Calculations with PBEsol in the unnamed plane-wave code gave the density of states near the Fermi level, maximum atomic spin moment and maximum shift of a host atom of 6 point defects in crystals that contain iridium. The table shows the results.

```
crystal   crystal structure                                                defect  DOS within 0.4 eV of the Fermi level (states/eV per atom)  max. spin moment of an atom (μB)  max. shift of a host atom (Å)
Na2IrO3                C2/m            Na vacancy (site 3 of 3), cell of 35 atoms                                                       0.49                             0.475                          0.107
TaCo4Ir               F-43m                          Ir vacancy, cell of 23 atoms                                                       1.37                             1.280                          0.013
Co3Ir                 P-6m2                   Co-on-Ir antisite, cell of 36 atoms                                                       1.14                             1.739                          0.032
TaCo2Ir              P4/mmm                   Co-on-Ta antisite, cell of 32 atoms                                                       1.00                             1.972                          0.062
Ga3Co2Ir             P4/mmm  Ga vacancy (next to 8 Co and 6 Ga), cell of 23 atoms                                                       0.46                             0.000                          0.095
Mn2PdIr                C2/m                          Mn vacancy, cell of 31 atoms                                                       0.96                             3.194                          0.060
```

In this table, the maximum shift of a host atom of the Na vacancy in Na2IrO3 is the largest, at 0.107 Å. That of the Ir vacancy in TaCo4Ir is the smallest, at 0.013 Å. The density of states near the Fermi level and the maximum shift of a host atom tend to move in opposite directions. A higher density of states near the Fermi level usually goes with a smaller maximum shift of a host atom. An exception is the Na vacancy in Na2IrO3. Its density of states near the Fermi level of 0.49 states/eV per atom is higher than the 0.46 states/eV per atom of the Ga vacancy in Ga3Co2Ir. Its maximum shift of a host atom of 0.107 Å is larger than the 0.095 Å of the Ga vacancy in Ga3Co2Ir.